## Crystals of three elements: calculated transverse speed of sound, elastic constant C13 and maximum zone-centre phonon frequency without LO shift

The table below gives transverse speed of sound, elastic constant C13 and maximum zone-centre phonon frequency without LO shift for 7 crystals of three elements. All values were obtained from PBEsol calculations carried out in the unnamed plane-wave code.

```
crystal            transverse speed of sound (km/s)  C13 (GPa)  max. phonon at Γ, no LO shift (cm⁻¹)
GaIn2Sb3 (P3m1)                                2.01      25.73                                203.58
LiCdBi (P4/nmm)                                1.40      28.72                                306.28
HfTiSi (P6_3/mmc)                              3.13      82.87                                348.78
GaNi5P (P4/mmm)                                3.45     154.43                                408.19
ZrWN2 (P-3m1)                                  4.00     179.59                                555.82
Si3As3N (P6_3/m)                               2.91      53.49                                832.19
Si4GeC5 (I-4)                                  6.84     132.86                                843.10
```

The transverse speed of sound ranges from 1.40 km/s for LiCdBi to 6.84 km/s for Si4GeC5. The transverse speed of sound and the elastic constant C13 broadly rise together: a higher transverse speed of sound usually goes with a higher elastic constant C13. GaIn2Sb3 runs against this trend. Its transverse speed of sound is higher than that of LiCdBi (2.01 km/s against 1.40 km/s), yet its elastic constant C13 is lower (25.73 GPa against 28.72 GPa). Taking only the 3 crystals that contain silicon, the mean transverse speed of sound comes to 4.29 km/s. Over all other entries it is 2.71 km/s.